Crystals of space group P4/mmm, with calculated formation energy and elastic constant C44

The following 6 crystals of space group P4/mmm were calculated with PET-OMat-S in UPET, and the table reports their formation energy and elastic constant C44.

| crystal | formation energy (eV/atom) | C44 (GPa) |
|---|---|---|
| Fe5Co3Ni2 | −0.0079 | 114 |
| Nb3AlCu2 | −0.0509 | 93 |
| Fe2Ni2Pd5Si | −0.0881 | 82 |
| Mn6ZnAgC2 | −0.0135 | 60 |
| Al4PdIr | −0.5706 | 47 |
| Cd4Te2SeS | −0.3270 | 21 |

The formation energies range from −0.5706 eV/atom for Al4PdIr to −0.0079 eV/atom for Fe5Co3Ni2. There is a general tendency for the elastic constant C44 to increase along with the formation energy, with some departures from it. Mn6ZnAgC2 and Nb3AlCu2 run counter to this tendency. Mn6ZnAgC2 has the higher formation energy of the two, −0.0135 eV/atom against −0.0509 eV/atom, but a lower elastic constant C44, 60 GPa against 93 GPa.